Below are calculated band gaps for 9 crystals of space group I-4m2 that contain phosphorus. Method: LAK, program: VASP 6.6.1. The geometries used here were relaxed with PBEsol first. Mean atomic mass is listed for reference. It follows from the formula.

```
crystal,mean atomic mass (u),band gap (eV)
Ga2InSb2P,88.1,0.60
CaMnCoP2,43.2,0.00
AlIn2P3,58.3,2.28
InSi2PO8,27.5,0.53
AlIn2AsP2,65.6,1.92
CaMnIrP2,69.8,0.00
CaMnFeP2,42.6,0.00
BaNiAgP2,73.2,0.00
In2BAsP2,62.9,0.46
```

Mean band gap: 1.16 eV for the 5 crystals that contain indium, 0.00 eV for all others. Sorting by mean atomic mass tells little about band gap. The two look unrelated in this set.

Keep in mind that some of these crystals exist only on paper. Calculations of this kind don't show which ones can be made.